The following table gives calculated values for 8 crystals of three elements. The effective hole mass and band gap were computed with PBEsol, and all runs were performed with SIESTA 5.4.2. Before the present calculations, PBE+D3(BJ) had been used to relax the crystal structures.

```
crystal,hole mass (mₑ),band gap (eV)
Mo2Se3S (P-6m2),1.045,0.4
HfPt3S8 (C2/m),0.984,0.7
CdSnO2 (P4mm),0.685,0.5
W2SeS3 (Cm),0.650,0.8
ZrHfS4 (P2/m),0.618,0.6
Al4SeS3 (P3m1),0.535,1.2
Hf4SeS7 (P3m1),0.290,0.4
In4SeS3 (P3m1),0.200,0.6
```

The values of effective hole mass and band gap do not appear to be related in any systematic way here.

As a rule, PBEsol yields band gaps that are smaller than measured ones.